Computed formation energy and band gap for crystals that contain magnesium

Here are 10 crystals that contain magnesium. We calculated their formation energy and band gap with LDA, using CP2K. One column doesn't come from the calculations: the mean atomic mass. You get that from the formula.

```
crystal     structure  formation energy (eV/atom)  band gap (eV)  mean atomic mass (u)
MgSnO2           P3m1                     -1.7928          0.000                 43.75
MgI2           P4/mmm                     -0.8110          0.000                 92.70
Mg4CdCuO6        P2/m                     -2.1448          0.680                 30.76
Mg4CdNiO6        P2/m                     -2.1612          0.966                 30.36
Mg8S3O5            C2                     -2.0479          1.088                 23.16
MgZn3Te4         P3m1                     -0.5048          1.352                 91.36
Mg2Ge2AsP3         C2                     -0.2774          1.410                 45.21
MgPbO2           P4mm                     -1.7332          1.622                 65.88
MgZn3Se2S2         C2                     -0.9185          1.793                 55.31
MgZnF4         I4_1md                     -3.0597          4.437                 27.61
```

Now compare the formation energy with the mean atomic mass. A higher formation energy mostly comes with a higher mean atomic mass. But look at Mg8S3O5 and Mg4CdNiO6. Mg8S3O5 has the higher formation energy, -2.0479 eV/atom against -2.1612 eV/atom. Yet its mean atomic mass is lower: 23.16 u against 30.36 u. For the formation energy, the two ends are Mg2Ge2AsP3 at -0.2774 eV/atom and MgZnF4 at -3.0597 eV/atom. Mean formation energy: -1.9760 eV/atom for the 5 crystals that contain oxygen, -1.1143 eV/atom for the others.

With LDA, the band gaps usually come out too small compared to measurement.